Results for point defects in crystals that contain antimony: defect formation energy and density of states near the Fermi level

The table lists the defect formation energy and density of states near the Fermi level of 9 point defects in crystals that contain antimony, which I calculated with PBE+D3(BJ) in VASP.

```
crystal     crystal structure                                              defect  defect formation energy (eV)  DOS within 0.4 eV of the Fermi level (states/eV per atom)
Sb2AsS2                  C2/m          Sb vacancy (5-fold site), cell of 29 atoms                          2.53                                                      0.337
ScSbTeSe2                 R3m  Se-on-Te antisite (next to 3 Sb), cell of 30 atoms                         -0.27                                                      0.180
TaSbSe2S2               P-6m2                  S-on-Se antisite, cell of 24 atoms                         -0.49                                                      0.531
InSbTe3                   R3m                   Sb interstitial, cell of 36 atoms                          1.65                                                      0.329
BiSb3Te6                   Cm   Bi-on-Sb antisite (site 2 of 3), cell of 30 atoms                         -0.21                                                      0.177
Hg2Sb2Te5               P-3m1  Hg-on-Te antisite (next to 6 Hg), cell of 36 atoms                          0.27                                                      0.336
InBi2SbTe6                R3m          Te vacancy (site 1 of 6), cell of 29 atoms                          1.53                                                      0.269
Sb4As3Br3                C2/m          As vacancy (6-fold site), cell of 39 atoms                          0.19                                                      0.178
In2BiSb                  P4mm                 Bi-on-In antisite, cell of 32 atoms                          0.40                                                      0.319
```

I find no clear link between the density of states near the Fermi level and the defect formation energy in this set. All defects are neutral. Their energies are for atoms exchanged with the pure elements.